## Calculated density and band gap of crystals that contain fluorine

Calculations with PBE in GPAW gave the density and band gap of 8 crystals that contain fluorine, which are listed in the table. PBE band gaps tend to underestimate the measured gaps.

| crystal | density (g/cm³) | band gap (eV) |
|---|---|---|
| SrCaF4 (R-3m) | 3.67 | 6.77 |
| Ca2MgCdF8 (Pmm2) | 3.92 | 4.77 |
| GaCuAsF (I2_12_12_1) | 4.38 | 0.38 |
| KNaZn2F6 (Fm-3m) | 3.73 | 3.44 |
| Rb2ScInF6 (Fm-3m) | 3.66 | 3.87 |
| PbClF (half-Heusler) | 6.01 | 3.77 |
| YHF (half-Heusler) | 4.57 | 0.00 |
| Na4BrF3 (Pm-3m) | 2.69 | 4.98 |

Across the table, the density ranged from 2.69 g/cm³ for Na4BrF3 to 6.01 g/cm³ for PbClF. The band gap mostly fell as the density rose across the table. PbClF and GaCuAsF went against this tendency. PbClF had the higher density (6.01 g/cm³ against 4.38 g/cm³), yet its band gap (3.77 eV) was larger than that of GaCuAsF (0.38 eV). The density hardly differed between SrCaF4 (3.67 g/cm³) and Rb2ScInF6 (3.66 g/cm³), while the band gap did: 6.77 eV against 3.87 eV.